The elastic constant C12, mean nearest-neighbour distance and elastic constant C11 of 13 crystals that contain arsenic were calculated with PET-OMat-S+D3(BJ), using UPET, and are given in the table.

| crystal | C12 (GPa) | mean nearest-neighbour distance (Å) | C11 (GPa) |
|---|---|---|---|
| AlInSbAs (P3m1) | 40.6 | 2.6111 | 89.28 |
| Ga5InSb3As3 (P3m1) | 39.9 | 2.5491 | 96.33 |
| CdAs2 (I4_122) | 34.3 | 2.5426 | 43.34 |
| Al4SbAs3 (P-43m) | 52.0 | 2.4944 | 98.10 |
| Al4Sb2AsP (I-42m) | 52.0 | 2.4724 | 96.46 |
| Ga4Sb2AsP (I-42m) | 45.5 | 2.4723 | 93.19 |
| Al2InAs2P (I-4m2) | 32.5 | 2.4519 | 126.32 |
| Na3AsS4 (P-42_1c) | 7.0 | 2.4336 | 48.04 |
| AlGa4As3P2 (R3m) | 44.9 | 2.3965 | 137.77 |
| Al4AsP3 (R3m) | 54.1 | 2.3700 | 152.43 |
| Ga5AsP4 (I-4) | 45.4 | 2.3663 | 132.28 |
| Al2B2AsPN2 (P-6m2) | 164.8 | 1.8481 | 416.61 |
| AsF5 (I4/m) | 8.1 | 1.7605 | 12.25 |

Elastic constant C12 tends to be higher where elastic constant C11 is higher. One exception: the elastic constant C11 of Al2InAs2P is higher than that of Ga4Sb2AsP, 126.32 GPa against 93.19 GPa, yet its elastic constant C12, 32.5 GPa, is lower than 45.5 GPa. Crystals that contain phosphorus (7 of them) average 165.01 GPa in elastic constant C11. The others average 64.56 GPa.

Calculations like these say nothing on whether all the crystals can be made. Some of them exist only on paper.